The values of density, formation energy and mean nearest-neighbour distance shown here for 10 crystals that contain gold were obtained from calculations with r2SCAN, run in the unnamed plane-wave code. The mean atomic mass is not a result of the calculations, but follows directly from the chemical formula.

```
crystal         structure  density (g/cm³)  mean atomic mass (u)  formation energy (eV/atom)  mean nearest-neighbour distance (Å)
Cu3Au3Bi2            Amm2            13.21                149.94                       0.123                                2.701
InAu4Pd7            P-43m            11.76                137.30                       0.171                                2.658
Cu2AuPd6Sn3          Pmmm            11.51                109.89                      -0.352                                2.768
LiAgAuSn            F-43m             9.93                107.62                      -0.265                                2.859
CuAuSn2              P312             9.93                124.48                      -0.053                                2.668
MgAuSn       half-Heusler             8.45                113.33                      -0.473                                2.789
HfZnAu2S4           I-42m             7.12                 95.76                      -0.710                                2.395
AlAuS2               P3m1             6.58                 72.02                      -0.693                                2.365
GaInAu2S4             I-4             6.48                 88.34                      -0.436                                2.375
AlAuSeS        I2_12_12_1             6.20                 83.75                      -0.647                                2.347
```

Among these crystals, LiAgAuSn has the largest mean nearest-neighbour distance, 2.859 Å, and AlAuSeS has the smallest, 2.347 Å. In most pairs of crystals, the one with the higher density also has the larger mean nearest-neighbour distance. A departure from this pattern is seen for InAu4Pd7 and MgAuSn. Their densities are 11.76 g/cm³ and 8.45 g/cm³, so InAu4Pd7 has the higher density, but the mean nearest-neighbour distances are 2.658 Å and 2.789 Å, so the mean nearest-neighbour distance of InAu4Pd7 is smaller. Likewise, Cu3Au3Bi2 has the higher density when set against LiAgAuSn, at 13.21 g/cm³ versus 9.93 g/cm³, while its mean nearest-neighbour distance, at 2.701 Å, is smaller than the 2.859 Å of LiAgAuSn.